Table of volume per atom, minimum optical phonon frequency and transverse speed of sound, crystals of four elements

The table gives volume per atom, minimum optical phonon frequency and transverse speed of sound of 18 crystals of four elements. These are calculated values, obtained with PET-OMat-S in UPET.

<table>
<tr><th>crystal</th><th>structure</th><th>volume per atom (Å³)</th><th>min. optical phonon at Γ (cm⁻¹)</th><th>transverse speed of sound (km/s)</th></tr>
<tr><td>Ga5InSb3P3</td><td>Cm</td><td>26.1</td><td>43</td><td>2.6</td></tr>
<tr><td>Mg2Cd2TeSe3</td><td>R3m</td><td>30.1</td><td>27</td><td>1.8</td></tr>
<tr><td>LuScGaAu</td><td>F-43m</td><td>20.8</td><td>37</td><td>1.7</td></tr>
<tr><td>Nb3Co6NiW3</td><td>Cm</td><td>13.3</td><td>85</td><td>3.0</td></tr>
<tr><td>Na2CoSiO4</td><td>C2/m</td><td>9.9</td><td>175</td><td>4.5</td></tr>
<tr><td>Mn2GaAgSe4</td><td>I-42m</td><td>25.6</td><td>43</td><td>1.8</td></tr>
<tr><td>ZrHfTi2Si8</td><td>C222</td><td>15.4</td><td>97</td><td>4.1</td></tr>
<tr><td>ZnNiCuPt</td><td>Pmm2</td><td>13.0</td><td>95</td><td>2.1</td></tr>
<tr><td>Pb4TeSe2S</td><td>P4/mmm</td><td>30.8</td><td>-61</td><td>1.6</td></tr>
<tr><td>Al2GaBN4</td><td>I-4</td><td>9.6</td><td>275</td><td>5.9</td></tr>
<tr><td>Ni3CuAu2Sn6</td><td>P-3m1</td><td>19.5</td><td>43</td><td>2.0</td></tr>
<tr><td>ZrSi5Ge4C2</td><td>Cm</td><td>18.6</td><td>44</td><td>3.1</td></tr>
<tr><td>CdPb2Te2Se</td><td>P-3m1</td><td>31.3</td><td>33</td><td>1.3</td></tr>
<tr><td>TiTaNb2Ni8</td><td>R3m</td><td>12.8</td><td>54</td><td>3.0</td></tr>
<tr><td>HfTi2NbN4</td><td>C2/m</td><td>10.5</td><td>88</td><td>4.0</td></tr>
<tr><td>Ti2V2NiSi3</td><td>Pm</td><td>13.9</td><td>122</td><td>4.0</td></tr>
<tr><td>Ti4WCN4</td><td>P3m1</td><td>10.1</td><td>82</td><td>4.5</td></tr>
<tr><td>Ni2PtSi2Ge</td><td>Pm</td><td>13.3</td><td>65</td><td>2.4</td></tr>
</table>

The transverse speed of sound ranges from 1.3 km/s for CdPb2Te2Se to 5.9 km/s for Al2GaBN4. In most cases, a higher minimum optical phonon frequency goes with a higher transverse speed of sound. ZnNiCuPt and ZrSi5Ge4C2 do not fit. With 95 cm⁻¹ against 44 cm⁻¹, ZnNiCuPt has the higher minimum optical phonon frequency. Its transverse speed of sound, 2.1 km/s, is nonetheless lower than that of ZrSi5Ge4C2, 3.1 km/s. For crystals that contain nitrogen (3 of them), the average transverse speed of sound is 4.8 km/s. For the others it is 2.6 km/s. Read negative values as imaginary frequencies. Any such value means this form of the structure is not stable.